### Crystals that contain hafnium: volume per atom, elastic constant C44 and elastic constant C11

Below are 10 crystals that contain hafnium with their volume per atom, elastic constant C44 and elastic constant C11. We computed them with PBEsol, using VASP 6.6.1.

| crystal | volume per atom (Å³) | C44 (GPa) | C11 (GPa) |
|---|---|---|---|
| BaHfS3 (P3m1) | 24.426 | 38.1 | 104.51 |
| CaHfS3 (P3m1) | 21.270 | 40.8 | 116.81 |
| HfAl2Ru (F-43m) | 15.448 | 103.3 | 170.50 |
| HfTiSi (P-62m) | 16.749 | 117.4 | 282.72 |
| BaSr2Hf3O9 (P4/mmm) | 13.940 | 85.5 | 366.60 |
| Zr3HfO8 (P-4m2) | 11.020 | 30.7 | 379.81 |
| HfSiGe4N8 (R3m) | 10.261 | 105.2 | 424.55 |
| Hf2TiC2N (P3m1) | 11.245 | 205.7 | 521.84 |
| Hf3NbC4 (Pm-3m) | 11.866 | 183.8 | 583.61 |
| HfO2 (fluorite) | 10.544 | 72.5 | 595.95 |

In elastic constant C11, BaHfS3 sits at the bottom with 104.51 GPa. HfO2 sits at the top with 595.95 GPa. The volume per atom and the elastic constant C11 mostly run against each other: a larger volume per atom usually means a lower elastic constant C11. Hf3NbC4 and Zr3HfO8 break the trend. With 11.866 Å³, the volume per atom of Hf3NbC4 is larger than the 11.020 Å³ of Zr3HfO8. The elastic constant C11 of Hf3NbC4 is higher, though: 583.61 GPa against 379.81 GPa.